Here we collect 12 point defects in crystals that contain arsenic and list their change in volume per atom and distance to the site's neighbours. All values were calculated with LDA, using GPAW.

\begin{tabular}{lrrrr}
\hline
crystal & crystal structure & defect & change in volume (\%) & mean distance to neighbours (Å) \\
\hline
Ta2AsP & Imm2 & 25\% Hf & 3.128 & 2.5853 \\
Al2In2As3P & Pm & 25\% Pb & 2.575 & 2.7405 \\
Al6As5P & Cm & Sb-doped, cell of 24 atoms & 2.078 & 2.5635 \\
Al3As2P & Imm2 & Te-doped, cell of 30 atoms & 1.893 & 2.6643 \\
Al4As3P & Amm2 & Te-doped, cell of 32 atoms & 1.746 & 2.6708 \\
AlGaIn4As6 & P3m1 & Sn-doped, cell of 36 atoms & 0.807 & 2.6141 \\
GaInSbAs & P3m1 & S-doped, cell of 36 atoms & 0.384 & 2.5822 \\
Al3AsP2 & I-4m2 & Ge-doped, cell of 30 atoms & -0.146 & 2.3803 \\
NiAs2 & Pnnm & 12.5\% Mn & -0.497 & 2.3166 \\
Cd2AsBr & R3m & Ga-doped, cell of 28 atoms & -0.899 & 2.3940 \\
Ga5InSb3As3 & P3m1 & S-doped, cell of 36 atoms & -1.234 & 2.4542 \\
ZnGeAs2 & I-42d & 25\% Cu & -1.464 & 2.3166 \\
\hline
\end{tabular}

The largest change in volume per atom in the table belongs to Ta2AsP with 25% Hf, at 3.128 %, and the smallest to ZnGeAs2 with 25% Cu, at −1.464 %. You will see that change in volume per atom and distance to the site's neighbours tend to rise together: where the change in volume per atom is larger, the distance to the site's neighbours is mostly larger as well. The tendency does not hold everywhere. Take Ta2AsP with 25% Hf and Te-doped Al4As3P: Ta2AsP with 25% Hf has the larger change in volume per atom, 3.128 % against 1.746 %, but its distance to the site's neighbours of 2.5853 Å is smaller than the 2.6708 Å of Te-doped Al4As3P. Another pair that goes against the trend is Sb-doped Al6As5P and Sn-doped AlGaIn4As6. The change in volume per atom of Sb-doped Al6As5P is larger, 2.078 % versus 0.807 %, but its distance to the site's neighbours of 2.5635 Å is smaller than the 2.6141 Å of Sn-doped AlGaIn4As6. Averaged over the 6 crystals that contain phosphorus, the change in volume per atom is 1.879 %, compared with −0.484 % for the remaining ones.